Take 14 crystals that contain tin. Their volume per atom and density were worked out with r2SCAN in VASP, and that is what the table shows. We didn't calculate the mean atomic mass. You can read it off the chemical formula.

```
crystal             mean atomic mass (u)  volume per atom (Å³)  density (g/cm³)
Sn2C (P3m1)                         83.1                  21.9              6.3
SiSn2 (P-3m1)                       88.5                  29.9              4.9
MoSn (WC type)                     107.3                  18.8              9.5
TaSn (P4/mmm)                      149.8                  19.6             12.7
Nb3Sn (Cu3Au type)                  99.4                  18.8              8.8
PtSn2 (fluorite)                   144.2                  22.6             10.6
Sn3Se (Cu3Au type)                 108.8                  26.4              6.8
SnSe (rock salt)                    98.8                  27.2              6.0
SnSe (Pnma)                         98.8                  28.3              5.8
Cu2ZnSnSe4 (I-4)                    78.4                  23.1              5.6
SnO2 (R-3m)                         50.2                  13.0              6.4
SnSe (wurtzite)                     98.8                  34.4              4.8
SnSe (NiAs type)                    98.8                  27.7              5.9
SnTe2 (rutile)                     124.6                  35.7              5.8
```

- On the whole, the higher the density, the smaller the volume per atom, as a rule rather than without fail.
- The tendency does not hold for every pair. PtSn2 has the higher density (10.6 g/cm³ against 6.4 g/cm³ for SnO2), yet its volume per atom of 22.6 Å³ is larger than that of SnO2, at 13.0 Å³.
- So PtSn2 has the larger volume per atom and still the higher density, because on average its atoms are heavier, at 144.2 u compared with 50.2 u for SnO2.
- If you run down the column, SnTe2 has the largest volume per atom at 35.7 Å³, and SnO2 has the smallest at 13.0 Å³.